The values of mean nearest-neighbour distance, band gap and density shown here for 8 crystals that contain oxygen come from vdW-DF3-opt2 calculations carried out in Quantum ESPRESSO. The mean atomic mass is not a calculated result. It follows directly from the chemical formula.

| crystal | mean nearest-neighbour distance (Å) | band gap (eV) | density (g/cm³) | mean atomic mass (u) |
|---|---|---|---|---|
| SO2 (Aea2) | 1.46 | 2.46 | 2.086 | 21 |
| Cu2O (Fd-3m) | 1.82 | 1.11 | 3.196 | 48 |
| LiIO3 (P6_3) | 1.90 | 3.05 | 4.697 | 36 |
| Ba3AlO5 (I4/mcm) | 2.20 | 0.00 | 5.659 | 58 |
| BaCu2O2 (I4_1/amd) | 2.00 | 1.44 | 5.975 | 59 |
| SrGe2PbO6 (Fm-3m) | 2.08 | 0.00 | 7.846 | 54 |
| Co2CuPtO4 (P2/c) | 1.91 | 0.00 | 9.078 | 55 |
| BiO2 (C2/c) | 2.13 | 1.05 | 9.308 | 80 |

The mean nearest-neighbour distance is largest for Ba3AlO5 and smallest for SO2, at 2.20 Å and 1.46 Å respectively. A higher mean atomic mass tends to go with a larger mean nearest-neighbour distance, although not in every case. One exception is Cu2O against LiIO3: Cu2O has the higher mean atomic mass (48 u against 36 u), yet its mean nearest-neighbour distance is smaller, at 1.82 Å compared with 1.90 Å.